### On the elastic constant C12, maximum zone-centre phonon frequency without LO shift and elastic constant C13 of crystals of space group R3m

We calculated the elastic constant C12, maximum zone-centre phonon frequency without LO shift and elastic constant C13 of 6 crystals of space group R3m with PET-OMAD-S, running UPET, and the values are set out in the table below.

```
crystal	C12 (GPa)	max. phonon at Γ, no LO shift (cm⁻¹)	C13 (GPa)
Cd2TeS	36	255	32.5
Ti2TaNbN4	156	615	228.8
GeSnSeS	27	219	33.1
Ta2Nb2C3	147	693	173.8
ZnInPS	45	338	38.5
Si3Sn2C5	97	859	66.4
```

Where the elastic constant C12 was higher, the maximum zone-centre phonon frequency without LO shift was mostly higher too. This did not hold for Ti2TaNbN4 and Si3Sn2C5. The elastic constant C12 of Ti2TaNbN4 was higher (156 GPa against 97 GPa), while its maximum zone-centre phonon frequency without LO shift was lower (615 cm⁻¹ against 859 cm⁻¹). Among the crystals of the table, Si3Sn2C5 had the highest maximum zone-centre phonon frequency without LO shift, at 859 cm⁻¹, and GeSnSeS the lowest, at 219 cm⁻¹. Splitting the table into the 3 crystals that contain sulfur and the rest gave mean values of the maximum zone-centre phonon frequency without LO shift of 271 cm⁻¹ and 722 cm⁻¹, respectively.

These calculations said nothing about whether all the crystals could actually be made, and several existed only on paper.